# Table of distance to the site's neighbours and gap between filled and empty levels for selenium-doped crystals that contain silicon

This table lists the distance to the site's neighbours and gap between filled and empty levels of 9 selenium-doped crystals that contain silicon, calculated with r2SCAN in VASP.

```
crystal     crystal structure                      defect  mean distance to neighbours (Å)  gap between filled and empty levels (eV)
SiO2                   P6_322  Se-doped, cell of 36 atoms                            1.899                                      3.74
Si3N4                    P31c  Se-doped, cell of 28 atoms                            1.959                                      2.79
SiN2                     Pa-3  Se-doped, cell of 24 atoms                            1.986                                      0.81
SiC                  wurtzite  Se-doped, cell of 36 atoms                            2.115                                      0.23
SrSiO3                    P-1  Se-doped, cell of 30 atoms                            2.150                                      4.66
Si5GeN8                    Pm  Se-doped, cell of 28 atoms                            2.290                                      0.00
Si                       Cmcm  Se-doped, cell of 36 atoms                            2.543                                      0.00
Zr3HfSi4S4               I4mm  Se-doped, cell of 24 atoms                            2.751                                      0.00
ZrSiS                  P4/nmm  Se-doped, cell of 24 atoms                            2.760                                      0.00
```

On the whole, a larger gap between filled and empty levels goes along with a smaller distance to the site's neighbours in this table. Se-doped SrSiO3 doesn't follow this tendency: its gap between filled and empty levels is larger than that of Se-doped Si3N4 (4.66 eV against 2.79 eV), yet its distance to the site's neighbours is larger (2.150 Å against 1.959 Å).